For 12 point defects in crystals that contain silicon we calculated the distance to the site's neighbours and change in volume per atom with PET-OMat-S, using UPET. The results are collected in the table below.

```
crystal,crystal structure,defect,mean distance to neighbours (Å),change in volume (%)
MgZnSiO4,I2_12_12_1,"In-doped, cell of 28 atoms",2.200,3.7
AlAgSiO4,I-4,"Sn-doped, cell of 35 atoms",2.063,3.4
CoSi2,fluorite,"Pd-doped, cell of 24 atoms",2.468,3.1
BaSi6N8,Imm2,12.5% C,1.814,2.4
Si3Ge2SnN8,C2,"Ga-doped, cell of 28 atoms",1.929,2.3
SiGe3,P3m1,"Sb-doped, cell of 36 atoms",2.674,2.1
YScSi2O7,C2,"Ga-doped, cell of 33 atoms",1.841,2.1
Si7GeC6,Cm,7.14% Al,2.032,1.1
SiC,P6_3mc,3.12% B,1.941,0.7
CdSiAs2,I-42d,"Ge-doped, cell of 32 atoms",2.495,0.1
CoNi3Si4,R3,"Mn-doped, cell of 32 atoms",2.386,0.1
TiSiC2,P3m1,"N-doped, cell of 36 atoms",1.988,-0.6
```

The change in volume per atom spans a range from −0.6 % for N-doped TiSiC2 up to 3.7 % for In-doped MgZnSiO4. In this table, change in volume per atom and distance to the site's neighbours show no clear relation to each other. The 3 crystals that contain oxygen have a mean change in volume per atom of 3.1 %. The others average 1.3 %.